This table collects calculated formation energy and Fermi velocity for 7 crystals that contain gold. The calculations were carried out in VASP with PBEsol.

| crystal | formation energy (eV/atom) | mean Fermi velocity (×10⁵ m/s) |
|---|---|---|
| Li2TiAu (P4/mmm) | 0.015 | 3.0 |
| CuAuPt2 (Heusler) | 0.080 | 3.2 |
| TiGaAu2 (Heusler) | -0.353 | 4.2 |
| AgAuPt2 (P2/m) | -0.028 | 6.2 |
| MgAu3 (Cu3Au type) | -0.405 | 10.3 |
| NiCuAuSn (F-43m) | 0.048 | 7.1 |
| NiAu (R-3m) | 0.170 | 2.9 |

Crystals whose formation energy is higher mostly turn out to have a lower Fermi velocity. One exception concerns NiCuAuSn and TiGaAu2. The formation energy is higher for NiCuAuSn (0.048 eV/atom) than for TiGaAu2 (-0.353 eV/atom), while the Fermi velocity of NiCuAuSn, at 7.1 ×10⁵ m/s, is higher than that of TiGaAu2, at 4.2 ×10⁵ m/s. Looking at the formation energy, the two ends of the range are NiAu at 0.170 eV/atom and MgAu3 at -0.405 eV/atom.